Listed below are 11 point defects in crystals that contain phosphorus together with their change in volume per atom, substitution energy and distance to the site's neighbours. These values were obtained from MACE-MPA-0 calculations in MACE.

```
crystal,crystal structure,defect,change in volume (%),substitution energy (eV),mean distance to neighbours (Å)
Ga3InAs3P,Pm,"Te-doped, cell of 32 atoms",1.3,0.1,2.781
In2SbP,R3m,"Se-doped, cell of 28 atoms",-1.2,-0.7,2.771
In4As2PN,Cm,"S-doped, cell of 32 atoms",3.5,-1.9,2.727
Al3Ga3Sb5P,P3m1,"Zn-doped, cell of 36 atoms",0.0,0.2,2.645
Al3Ga3AsP5,Cm,"Sn-doped, cell of 24 atoms",1.7,1.2,2.552
GaIn2As2P,Imm2,"Ti-doped, cell of 30 atoms",-1.2,0.2,2.506
Sc5PN4,R-3m,"S-doped, cell of 40 atoms",2.4,0.9,2.444
LaOs4P12,Im-3,"As-doped, cell of 34 atoms",0.8,0.5,2.425
Al3AsP2,Imm2,"Ga-doped, cell of 30 atoms",0.1,0.4,2.413
AlP,wurtzite,"Ge-doped, cell of 36 atoms",-0.2,1.5,2.390
Al4PN3,Pm,"C-doped, +1.5% biaxial strain in the (001) plane, cell of 32 atoms",0.1,2.8,1.977
```

The distance to the site's neighbours is nearly the same for Te-doped Ga3InAs3P and Se-doped In2SbP (2.781 Å and 2.771 Å), but their changes in volume per atom differ clearly, at 1.3 % and -1.2 %. No clear relation between distance to the site's neighbours and change in volume per atom is apparent in this table. For the 3 crystals in the table that contain nitrogen, the mean change in volume per atom amounts to 2.0 %. The remaining crystals average 0.2 %. Defect energies are stated for neutral defects, with atoms exchanged with the pure elements.